### Maximum shift of a host atom, outward shift of the neighbours and defect formation energy in a set of phosphorus vacancies

In the following table I have gathered the maximum shift of a host atom, outward shift of the neighbours and defect formation energy of 8 phosphorus vacancies, which were obtained from SevenNet-l3i5 calculations carried out in SevenNet 0.13.0.

| crystal | crystal structure | defect | max. shift of a host atom (Å) | mean outward shift of neighbours (Å) | defect formation energy (eV) |
|---|---|---|---|---|---|
| Al2In3P5 | R3m | P vacancy (site 3 of 5), cell of 29 atoms | 0.3 | 0.30 | 3.90 |
| GaP | zinc blende | P vacancy, cell of 31 atoms | 0.1 | -0.08 | 1.78 |
| Al2InP3 | Pmm2 | P vacancy (site 3 of 4), cell of 23 atoms | 0.7 | -0.11 | 3.32 |
| In3AsP2 | P3m1 | P vacancy (site 2 of 2), cell of 23 atoms | 0.2 | -0.12 | 2.16 |
| AlIn2P3 | P3m1 | P vacancy (next to 4 In), cell of 23 atoms | 0.2 | -0.16 | 2.02 |
| Al5As3P2 | Cm | P vacancy (site 1 of 2), cell of 29 atoms | 0.6 | -0.32 | 3.83 |
| AlIn4P5 | R3m | P vacancy (site 1 of 5), cell of 29 atoms | 0.6 | -0.34 | 2.01 |
| CsSbP2O8 | P-3 | P vacancy, cell of 35 atoms | 2.4 | -0.62 | 10.86 |

The maximum shift of a host atom and the defect formation energy appear to be linked, since a larger maximum shift of a host atom generally comes with a higher defect formation energy in this set. The P vacancy in Al2InP3 does not follow this trend, however: its maximum shift of a host atom is larger than that of the P vacancy in Al2In3P5 (0.7 Å against 0.3 Å), yet its defect formation energy, 3.32 eV, is lower than the 3.90 eV of the P vacancy in Al2In3P5. All defects considered here are neutral, and their energies refer to atoms exchanged with the pure elements.